Calculations with PET-OMAD-S in UPET gave the formation energy and shear modulus of the 9 crystals that contain nitrogen listed here.

| crystal | structure | formation energy (eV/atom) | shear modulus (GPa) |
|---|---|---|---|
| VWN2 | Imm2 | -0.96 | 196.57 |
| YScAlN3 | P2/c | -1.61 | 125.24 |
| Sn3N4 | P6_3 | 0.20 | 35.33 |
| Al4AsPN2 | P-42m | -0.68 | 65.53 |
| Zr3InN4 | Pm-3m | -1.32 | 115.55 |
| Ti2NbCN2 | Amm2 | -1.46 | 159.43 |
| Y2Sc5N7 | C2/m | -1.99 | 145.21 |
| Ga2In3AsN6 | P3m1 | 0.00 | 45.64 |
| CaMg2C3N6 | C2/m | -0.77 | 28.51 |

Of the crystals listed, Sn3N4 had the highest formation energy, 0.20 eV/atom, and Y2Sc5N7 had the lowest formation energy, -1.99 eV/atom. Crystals with a higher shear modulus tended to have a lower formation energy. An exception was VWN2: its shear modulus of 196.57 GPa was higher than the 125.24 GPa of YScAlN3, yet its formation energy, -0.96 eV/atom, was higher than that of YScAlN3, -1.61 eV/atom.